### Band gap and formation energy across crystals that contain magnesium

The table below collects the band gap and formation energy for 6 crystals that contain magnesium, computed with PBEsol in GPAW 26.7.0. The mean atomic mass column isn't a calculated result, since it simply follows from the formula.

| crystal | band gap (eV) | mean atomic mass (u) | formation energy (eV/atom) |
|---|---|---|---|
| RbKMg2F6 (P4/mmm) | 7.11 | 28.7 | −3.27 |
| MgZnAs2O7 (C2) | 2.46 | 32.0 | −1.59 |
| Mg2ZnCd3O6 (Cm) | 0.63 | 45.6 | −1.63 |
| Mg2Hg2TeSe3 (Pm) | 0.22 | 101.8 | −0.66 |
| Mg5Co9P7 (P-6) | 0.00 | 41.4 | −0.65 |
| MgCoO2 (P4/mmm) | 0.00 | 28.8 | −1.50 |

As a rough rule in this table, a larger band gap goes along with a lower formation energy, with some exceptions. Take MgZnAs2O7 and Mg2ZnCd3O6, though. The band gap of MgZnAs2O7 is larger, 2.46 eV to 0.63 eV, but its formation energy, at −1.59 eV/atom, is higher than the −1.63 eV/atom of Mg2ZnCd3O6.